The table lists the maximum atomic spin moment and formation energy of 8 crystals that contain gadolinium. All values were calculated with PBEsol in the unnamed plane-wave code.

| crystal | structure | max. spin moment of an atom (μB) | formation energy (eV/atom) |
|---|---|---|---|
| GdFe3 | R-3m | 6.821 | -0.0006 |
| Th2GdFe9 | R3m | 6.713 | -0.0428 |
| GdScCuO4 | Cmcm | 6.781 | -2.6554 |
| LaGdCuO4 | Cmcm | 6.764 | -2.6902 |
| Gd4BiSbO4 | P4/mmm | 6.831 | -2.7353 |
| GdY3Cu2O8 | Amm2 | 6.838 | -2.7528 |
| Ce2GdO3 | P-3m1 | 6.718 | -2.9514 |
| GdY3Ti4O12 | Pm | 6.758 | -3.3083 |

The formation energy does not predict the maximum atomic spin moment here. No clear tendency is visible. The largest maximum atomic spin moment belongs to GdY3Cu2O8, at 6.838 μB. The smallest maximum atomic spin moment belongs to Th2GdFe9, at 6.713 μB.